## Computed Poisson's ratio, formation energy and elastic constant C44 for crystals that contain palladium

For each of 8 crystals that contain palladium, the table gives the Poisson's ratio, formation energy and elastic constant C44, computed with r2SCAN using the VASP 6.6.1 code.

```
crystal	structure	Poisson's ratio	formation energy (eV/atom)	C44 (GPa)
PdSe2	Pa-3	0.42	-0.2882	27.65
AuPd2Sn	P4/mmm	0.40	-0.3232	45.92
InPd	CsCl type	0.38	-0.5573	55.81
Cu3Pd	Cu3Au type	0.36	-0.1051	75.09
AlPd	CsCl type	0.35	-0.9020	92.33
CaPd2	cubic Laves	0.33	-0.7203	49.02
NiPd2Sn	P4/mmm	0.32	-0.3369	78.46
Pd3Ru	Cu3Au type	0.32	0.2283	121.11
```

As a loose trend, the Poisson's ratio is lower in those crystals whose elastic constant C44 is higher. The comparison of Cu3Pd with CaPd2 goes against the trend. With 75.09 GPa to 49.02 GPa, Cu3Pd has the higher elastic constant C44, but with 0.36 to 0.33, its Poisson's ratio is the higher of the two.